Using UPET with PET-OMAD-S, we computed the Debye temperature and volume per atom of 10 crystals of three elements, and the table reports the results.

| crystal | structure | elastic Debye temperature (K) | volume per atom (Å³) |
|---|---|---|---|
| Rb4IBr3 | Pm-3m | 130.0 | 42.4 |
| Cu4ICl3 | P-43m | 190.6 | 20.3 |
| Cd4TeS3 | Cm | 193.4 | 26.9 |
| Pd4TeSe7 | P3m1 | 204.7 | 19.7 |
| BaPbF4 | P4/mmm | 215.3 | 18.2 |
| Si3Ge5Pb2 | Imm2 | 253.7 | 24.8 |
| BaAl2Ga2 | Fmmm | 267.5 | 22.4 |
| LaTaO4 | C2/c | 324.7 | 13.9 |
| NbWMo5 | Fmm2 | 372.6 | 15.7 |
| Ru2SiGe | P2_1 | 420.1 | 13.5 |

Among these crystals, Ru2SiGe has the highest Debye temperature, 420.1 K, and Rb4IBr3 the lowest, 130.0 K. A higher Debye temperature is mostly accompanied by a smaller volume per atom in this set, though not in every case. Si3Ge5Pb2 runs against this trend. Its Debye temperature is higher than that of Cu4ICl3 (253.7 K against 190.6 K), yet its volume per atom is larger (24.8 Å³ against 20.3 Å³).